**Density, lattice parameter a and formation energy across a set of crystals of space group P4/mmm that contain oxygen**

Here we look at 10 crystals of space group P4/mmm that contain oxygen. For each one, the table gives the density, lattice parameter a and formation energy, calculated with SevenNet-0+D3(BJ) using SevenNet 0.13.0.

| crystal | density (g/cm³) | a (Å) | formation energy (eV/atom) |
|---|---|---|---|
| HfAl2PbO6 | 8.681 | 3.7010 | -2.621 |
| LiTi2BiO6 | 5.865 | 3.8518 | -2.450 |
| NaTi2BiO6 | 6.046 | 3.8671 | -2.496 |
| SrCaTi2O6 | 4.504 | 3.8912 | -3.244 |
| BaSrTi2O6 | 5.559 | 3.9635 | -3.247 |
| NaHf2BiO6 | 8.355 | 4.0724 | -2.694 |
| NaZr2BiO6 | 6.006 | 4.1188 | -2.510 |
| SrHf2PbO6 | 8.842 | 4.1243 | -3.067 |
| BaSrZr2O6 | 5.628 | 4.2036 | -3.329 |
| Ba2ZrHfO6 | 7.146 | 4.2057 | -3.434 |

There is a tendency in the table: where the lattice parameter a is larger, the formation energy is usually lower. It is a tendency, not a strict law, so some crystals may not follow it. NaZr2BiO6 does not follow this pattern. Its lattice parameter a of 4.1188 Å is larger than the 3.8912 Å of SrCaTi2O6, yet its formation energy, -2.510 eV/atom, is higher than that of SrCaTi2O6 (-3.244 eV/atom). A second exception appears when we compare NaTi2BiO6 with HfAl2PbO6. The lattice parameter a of NaTi2BiO6 is 3.8671 Å, against 3.7010 Å for HfAl2PbO6, yet its formation energy of -2.496 eV/atom is higher than the -2.621 eV/atom of HfAl2PbO6. For NaZr2BiO6 the lattice parameter a is 4.1188 Å, and for SrHf2PbO6 it is 4.1243 Å, which is very close. The formation energy of the two is not close at all: -2.510 eV/atom compared with -3.067 eV/atom. Consider the series NaTi2BiO6 3.8671 Å, NaZr2BiO6 4.1188 Å, NaHf2BiO6 4.0724 Å. Only one element changes here, each time to the next one down the same group. The lattice parameter a does not move steadily in one direction along the series. These results say nothing about whether each crystal can be made in practice. A few of them exist only on paper.